The table lists the Debye temperature and elastic constant C13 of 15 crystals that contain nickel, as calculated with MACE-MPA-0 in MACE.

\begin{tabular}{lrrr}
\hline
crystal & structure & elastic Debye temperature (K) & C13 (GPa) \\
\hline
NiW & P4/mmm & 347.59 & 221.8 \\
NbNi4P2 & P4\_2/mnm & 461.12 & 165.4 \\
CoNiIrSi6 & I4mm & 386.88 & 160.4 \\
NiRhRu2 & P3m1 & 486.22 & 150.1 \\
Al2CoNi2 & I4/mmm & 498.24 & 135.9 \\
Zr2Co3Ni & R-3m & 365.99 & 124.0 \\
Al3CoNiRu & P4mm & 554.78 & 117.4 \\
Al3NiRhRu & P4mm & 531.36 & 116.8 \\
Co3NiRu3 & R3m & 509.34 & 113.8 \\
Al3NiCuPt & P3m1 & 288.56 & 103.6 \\
Ni3Cu3Sn2 & P-6m2 & 324.47 & 96.1 \\
FeCoNi & P3m1 & 413.08 & 92.4 \\
AlNiCu & P3m1 & 389.24 & 86.6 \\
Ni4P3S5 & R3 & 487.64 & 70.5 \\
NiAuSnSb & P3m1 & 215.74 & 58.1 \\
\hline
\end{tabular}

Among the listed crystals, the elastic constant C13 is highest for NiW, at 221.8 GPa, and lowest for NiAuSnSb, at 58.1 GPa. In this table, Debye temperature and elastic constant C13 do not appear to be related in any clear way. NiRhRu2 and Ni4P3S5 have nearly the same Debye temperature (486.22 K and 487.64 K) but clearly different elastic constant C13 values (150.1 GPa and 70.5 GPa).